## Computed lattice parameter c, maximum zone-centre phonon frequency without LO shift and mean nearest-neighbour distance for a set of crystals with the hcp structure

Calculations with PET-MAD-S 1.6 in UPET provide the lattice parameter c, maximum zone-centre phonon frequency without LO shift and mean nearest-neighbour distance of 13 crystals with the hcp structure, which are set out in the table below.

```
crystal  c (Å)  max. phonon at Γ, no LO shift (cm⁻¹)  mean nearest-neighbour distance (Å)
Be       3.567                                658.72                               2.2137
Li       5.109                                300.66                               3.0908
Mg       5.174                                256.54                               3.1749
Rh       4.373                                236.30                               2.6864
Nb       5.320                                233.07                               2.8456
Pd       4.576                                216.32                               2.7538
Ti       4.681                                190.66                               2.8892
Ta       5.118                                174.33                               2.8897
Pt       4.752                                163.98                               2.7474
Zr       5.187                                155.11                               3.1984
Au       4.897                                128.65                               2.9030
Hf       5.080                                109.85                               3.1405
Lu       5.533                                107.20                               3.4009
```

There is a general tendency for the mean nearest-neighbour distance to increase along with the lattice parameter c: a larger lattice parameter c usually goes together with a larger mean nearest-neighbour distance. The comparison between Nb and Hf does not fit this picture. The lattice parameter c of Nb is 5.320 Å, larger than the 5.080 Å of Hf, but the mean nearest-neighbour distance of Nb is smaller, at 2.8456 Å compared with 3.1405 Å. Within this set, Lu has the largest lattice parameter c, at 5.533 Å, whereas Be has the smallest lattice parameter c, at 3.567 Å.